# Computed shear modulus and bulk modulus for crystals that contain silver

Using UPET 0.3.1, I obtained the shear modulus and bulk modulus of 16 crystals that contain silver at the PET-MAD-S 1.6 level. These calculated values are listed in the table.

| crystal | structure | shear modulus (GPa) | bulk modulus (GPa) |
|---|---|---|---|
| AgW3 | P2/m | 102 | 228.0 |
| Al2CuAg | P3m1 | 39 | 98.2 |
| Al2CuAg2 | Immm | 24 | 95.7 |
| CaScAgN2 | R3m | 36 | 86.2 |
| CuAg5Sn2 | Pm | 21 | 83.1 |
| ZnInAg6 | P4/mmm | 22 | 79.2 |
| InAgAu | half-Heusler | 3 | 76.7 |
| LaGa3Ag | I-4m2 | 37 | 75.5 |
| Cu2AgAsSe4 | I-42m | 18 | 60.5 |
| NaAgF2 | P3m1 | 10 | 59.0 |
| Mg2InAgSe4 | I-42m | 15 | 47.2 |
| In2Ag2Te3Se | Pm | 11 | 40.5 |
| Li4Ag2BiSb | P4/mmm | 17 | 38.1 |
| Li4Ag2BiSb | P4/nmm | 16 | 36.8 |
| RbAgS | P4/nmm | 14 | 29.0 |
| Ag3TeC3S2N3 | Cm | 4 | 23.6 |

On the whole, the bulk modulus rises with the shear modulus: where the shear modulus is higher, the bulk modulus is mostly higher too. The trend breaks down for Li4Ag2BiSb (P4/mmm) relative to InAgAu. Its shear modulus is higher, at 17 GPa against 3 GPa, but its bulk modulus is lower, at 38.1 GPa against 76.7 GPa. In this set, the shear modulus is highest for AgW3 and lowest for InAgAu, at 102 GPa and 3 GPa respectively.